**Volume per atom and band gap of crystals of space group P-1**

The table lists the volume per atom and band gap of 10 crystals of space group P-1. All values were calculated with PBE in VASP.

```
crystal  volume per atom (Å³)  band gap (eV)
Pb                       32.2           0.00
YGaC2N2                  13.4           0.00
CdSb2O4                  17.1           2.10
MoTe2                    27.8           1.03
Hg3H2                    26.1           1.67
H6C3NO                    9.5           4.41
I                        59.2           1.61
YAuC2N2                  16.1           0.00
PtSe2                    26.4           0.85
Si3N2                    13.5           0.00
```

Here, knowing the volume per atom says little about the band gap. PBE usually underestimates band gaps compared with measurement.